**Table of minimum direct gap, formation energy, Poisson's ratio and density for crystals of three elements**

For 7 crystals of three elements, we worked out the minimum direct gap, formation energy, Poisson's ratio and density. The method was PW91, and the program was VASP. The table shows the values.

| crystal | structure | minimum direct gap (eV) | formation energy (eV/atom) | Poisson's ratio | density (g/cm³) |
|---|---|---|---|---|---|
| HfPtGe | half-Heusler | 1.1 | −0.9838 | 0.325 | 12.5 |
| ZrPtGe | half-Heusler | 1.7 | −1.0216 | 0.321 | 9.9 |
| TiNiSn | half-Heusler | 1.1 | −0.5422 | 0.274 | 7.1 |
| Li3AuO | Pm-3m | 1.1 | −1.2649 | 0.241 | 6.2 |
| Na3AuO | Pm-3m | 1.0 | −0.8887 | 0.237 | 4.8 |
| Si7Ge8Sn | P-4m2 | 0.3 | 0.0589 | 0.208 | 4.0 |
| Si6GeSn | R3m | 0.2 | 0.0844 | 0.221 | 3.3 |

The Poisson's ratio is highest for HfPtGe, at 0.325. It is lowest for Si7Ge8Sn, at 0.208. Crystals with a higher density mostly have a higher Poisson's ratio as well. This is a trend, not a strict rule.

Si7Ge8Sn does not fit the trend when compared with Si6GeSn. It has the higher density of the two (4.0 g/cm³ and 3.3 g/cm³). However, its Poisson's ratio is lower (0.208 and 0.221). The mean Poisson's ratio is 0.234 for the 3 crystals that contain tin. It is 0.281 for the other crystals.